The table below lists the degree of spin polarisation near the Fermi level, density of states near the Fermi level and net spin moment per atom of 9 crystals that contain iron, all calculated with LDA in Quantum ESPRESSO. The structures entering these calculations come from an earlier relaxation with PBE.

| crystal | degree of spin polarisation (%) | DOS within 0.2 eV of the Fermi level (states/eV per atom) | net moment per atom (μB) |
|---|---|---|---|
| MnFePt6 (P4/mmm) | 1.84 | 0.914 | 1.08 |
| Fe3Pt2 (P4/mmm) | 20.21 | 1.272 | 1.52 |
| FeNi3B2 (Fmm2) | 27.81 | 0.822 | 0.32 |
| FeCoB2 (Amm2) | 34.37 | 0.668 | 0.19 |
| GaFe3 (Fm-3m) | 46.11 | 0.925 | 1.53 |
| Ba2NbFeO6 (P4/mmm) | 47.77 | 0.251 | 0.42 |
| FePt (R-3m) | 53.79 | 0.853 | 1.59 |
| FeNiPt2 (P4/mmm) | 54.29 | 0.922 | 1.18 |
| Ba2FeMoO6 (Fm-3m) | 99.99 | 0.211 | 0.40 |

If you plot the density of states near the Fermi level against the net spin moment per atom, most points follow a rising trend, so a larger net spin moment per atom usually means a higher density of states near the Fermi level. You can see an exception in Ba2NbFeO6 and FeNi3B2: Ba2NbFeO6 has the larger net spin moment per atom of the two, 0.42 μB compared with 0.32 μB, and still its density of states near the Fermi level (0.251 states/eV per atom) is lower than that of FeNi3B2 (0.822 states/eV per atom). The density of states near the Fermi level ranges from 0.211 states/eV per atom for Ba2FeMoO6 up to 1.272 states/eV per atom for Fe3Pt2.